### Computed change in volume per atom and distance to the site's neighbours across lead-doped crystals

The table lists the change in volume per atom and distance to the site's neighbours of 12 lead-doped crystals, calculated with PBEsol in the unnamed code.

```
crystal       crystal structure                      defect  change in volume (%)  mean distance to neighbours (Å)
TlS                      I4/mcm  Pb-doped, cell of 32 atoms                 −2.11                           3.2339
Ge2BiSbTe5                   Cm  Pb-doped, cell of 36 atoms                  0.31                           3.1501
MgSi                        P-1  Pb-doped, cell of 36 atoms                  2.02                           3.0013
ZrAl3                    I4/mmm  Pb-doped, cell of 40 atoms                  1.41                           2.9681
WMo2                       C2/m  Pb-doped, cell of 36 atoms                  1.19                           2.8123
AlIn5As6                     Cm  Pb-doped, cell of 48 atoms                  0.88                           2.7447
AlGaIn2As2P2               Fmm2  Pb-doped, cell of 32 atoms                  2.80                           2.7188
Al5As3P2                    R3m  Pb-doped, cell of 40 atoms                  1.64                           2.6844
AlGa4InP6                    R3  Pb-doped, cell of 24 atoms                  3.61                           2.6576
Cu8AgN3                    Cmmm  Pb-doped, cell of 24 atoms                  4.81                           2.5824
AlCo                  CsCl type  Pb-doped, cell of 32 atoms                  3.00                           2.5345
FeRuBi2O6                    R3  Pb-doped, cell of 40 atoms                  3.18                           2.3865
```

A larger change in volume per atom generally goes with a smaller distance to the site's neighbours, although not in every case. The tendency does not hold for Pb-doped MgSi and Pb-doped AlIn5As6. Although Pb-doped MgSi has a larger change in volume per atom, 2.02 % compared with 0.88 %, its distance to the site's neighbours of 3.0013 Å is larger than the 2.7447 Å of Pb-doped AlIn5As6. The distance to the site's neighbours is largest for Pb-doped TlS and smallest for Pb-doped FeRuBi2O6.